### Calculated values of minimum direct gaps for crystals that contain carbon

The table lists the minimum direct gaps of 13 crystals that contain carbon, calculated with SCAN in VASP. Before the properties were calculated, each structure had been relaxed at the r2SCAN level. The values of mean atomic mass were taken from the formulas and were not part of the computed results.

```
crystal       structure  minimum direct gap (eV)  mean atomic mass (u)
Ca4CBr4          I4/mmm                    0.494                    55
ZrSi2C3           I-4m2                    0.537                    31
HfSi2C3           I-4m2                    0.621                    45
SnH5CI3N2          Amm2                    0.944                    45
ZrSiC2              R3m                    1.299                    36
Mg2C       antifluorite                    1.875                    20
Al4C3              R-3m                    2.335                    21
MnCO3              R-3c                    3.444                    23
CdCO3              R-3c                    4.261                    34
SiC            wurtzite                    4.478                    20
SiC         zinc blende                    5.055                    20
Si2CO6             C222                    6.747                    18
CO2            P4_12_12                    7.495                    15
```

When the crystals were compared pairwise, the one with the larger minimum direct gap usually had the lower mean atomic mass. Compared with Mg2C, CdCO3 had a larger minimum direct gap (4.261 eV against 1.875 eV) but a higher mean atomic mass (34 u against 20 u), contrary to the trend.

Among these crystals, the minimum direct gap reached its maximum of 7.495 eV for CO2 and its minimum of 0.494 eV for Ca4CBr4. The mean minimum direct gap was 5.487 eV among the 4 crystals that contain oxygen and 1.960 eV among those that did not.